Table: maximum atomic spin moment, volume per atom and formation energy for crystals that contain arsenic

Below are 13 crystals that contain arsenic with their maximum atomic spin moment, volume per atom and formation energy, as calculated in VASP 6.6.1 with PBE+U. Keep in mind that the mean atomic mass is worked out from the formula alone.

\begin{tabular}{lrrrr}
\hline
crystal & mean atomic mass (u) & max. spin moment of an atom (μB) & volume per atom (Å³) & formation energy (eV/atom) \\
\hline
Ca2VAsO6 (Cmc2\_1) & 30 & 1.9 & 13.6 & -2.659 \\
Fe2HgAs4O14 (P-1) & 40 & 4.3 & 14.2 & -1.579 \\
GdAsO3 (P2\_1/c) & 56 & 6.8 & 14.8 & -2.769 \\
V2CuAs2O10 (P2\_1/c) & 32 & 1.1 & 12.7 & -1.872 \\
Gd3Pd20As6 (Fm-3m) & 105 & 6.9 & 17.2 & -0.596 \\
EuRhAs2 (Pnma) & 101 & 6.7 & 21.8 & -0.807 \\
EuTl3Sb2As (P6\_3/mmc) & 155 & 6.8 & 35.2 & -0.153 \\
MnOs2As4O14 (P-1) & 46 & 4.7 & 13.3 & -1.485 \\
VNiAsO5 (C2/c) & 33 & 1.9 & 12.2 & -1.873 \\
Eu2Co3Cu9As7 (P-6) & 75 & 6.7 & 15.3 & -0.197 \\
GdIr4As6 (C2/c) & 125 & 6.9 & 19.2 & -0.393 \\
CsNi2As6O18 (Cm) & 37 & 1.7 & 17.2 & -1.587 \\
Li2Mn3AsO8 (C2/m) & 27 & 3.9 & 10.8 & -2.062 \\
\hline
\end{tabular}

- On the whole, the formation energy and the mean atomic mass go up together: a higher formation energy tends to come with a higher mean atomic mass.
- V2CuAs2O10 and GdAsO3 do not follow this. The formation energy of V2CuAs2O10 is higher (-1.872 eV/atom versus -2.769 eV/atom), but its mean atomic mass of 32 u is lower than the 56 u of GdAsO3.
- The same happens with Eu2Co3Cu9As7 and Gd3Pd20As6. Of the two, Eu2Co3Cu9As7 has the higher formation energy (-0.197 eV/atom vs. -0.596 eV/atom), while its mean atomic mass (75 u) is lower than that of Gd3Pd20As6 (105 u).
- The mean formation energy is -1.986 eV/atom for the 8 crystals that contain oxygen and -0.429 eV/atom for all other crystals in the table.
- The highest formation energy in the table belongs to EuTl3Sb2As (-0.153 eV/atom), the lowest formation energy to GdAsO3 (-2.769 eV/atom).